The mean nearest-neighbour distance and work function of films that contain aluminium

The mean nearest-neighbour distance and work function of 8 films that contain aluminium are shown below. They were computed with GPAW 26.7.0 at the PBE level.

| crystal | crystal structure | film | mean nearest-neighbour distance (Å) | work function (eV) |
|---|---|---|---|---|
| BaAl4(100) | I4/mmm | 13.7 Å | 2.8585 | 3.4 |
| CaYAl4Si4(11-20) | – | 8 Å, Y at the surface | 2.5946 | 3.9 |
| Zr3Al(111) | – | 8 Å, Al at the surface | 3.0162 | 4.0 |
| Al2Ni(001) | Immm | 16.0 Å | 2.5591 | 4.1 |
| TaAl8Ag4(001) | – | 8 Å, Ag at the surface | 2.6994 | 4.4 |
| AlCu3(111) | – | 8 Å, Al at the surface | 2.5883 | 4.7 |
| Al2NiPt(100) | Pmn2_1 | 4.1 Å | 2.4891 | 4.7 |
| Al3Ru5Si2(110) | – | 11 Å, Si at the surface | 2.5426 | 4.8 |

The work function and the mean nearest-neighbour distance tend to move in opposite directions. A larger work function usually goes with a smaller mean nearest-neighbour distance. Zr3Al(111) and BaAl4(100) are an exception. Zr3Al(111) has the larger work function (4.0 eV against 3.4 eV). Yet its mean nearest-neighbour distance is larger, at 3.0162 Å against 2.8585 Å. The work function of Al3Ru5Si2(110) is 4.8 eV. This is the largest value in the table. The work function of BaAl4(100) is the smallest, at 3.4 eV.